With SevenNet-0 in SevenNet, the bulk modulus and elastic constant C33 were calculated for 11 crystals that contain germanium, and the table collects the results.

| crystal | structure | bulk modulus (GPa) | C33 (GPa) |
|---|---|---|---|
| Co3NiSiGe | P3m1 | 193.3 | 292 |
| Hf3Ge3N8 | R3 | 156.9 | 254 |
| Ta3V7Ge6 | P-62m | 177.4 | 244 |
| CsLaGe2O6 | P4/mmm | 143.3 | 243 |
| Zr4AlGeC2 | P-6m2 | 120.9 | 179 |
| Si9Ge | R3m | 90.8 | 157 |
| Si3GeSn2C4 | P3m1 | 102.5 | 144 |
| Si5GeSn2 | P-42m | 65.3 | 91 |
| Si14GeSn | R3 | 63.9 | 89 |
| CdGeAs2 | I-42d | 48.7 | 59 |
| Ge5SnPb4 | I-4m2 | 42.1 | 54 |

Crystals with a higher elastic constant C33 tend to have a higher bulk modulus as well. A counterexample is Hf3Ge3N8, whose elastic constant C33 of 254 GPa is higher than the 244 GPa of Ta3V7Ge6, while its bulk modulus, 156.9 GPa, is lower than the 177.4 GPa found for Ta3V7Ge6. Among the crystals, 4 contain tin. Their mean bulk modulus is 68.5 GPa, that of the others 133.0 GPa. The bulk modulus of Co3NiSiGe, 193.3 GPa, is the highest in the table, and that of Ge5SnPb4, 42.1 GPa, is the lowest.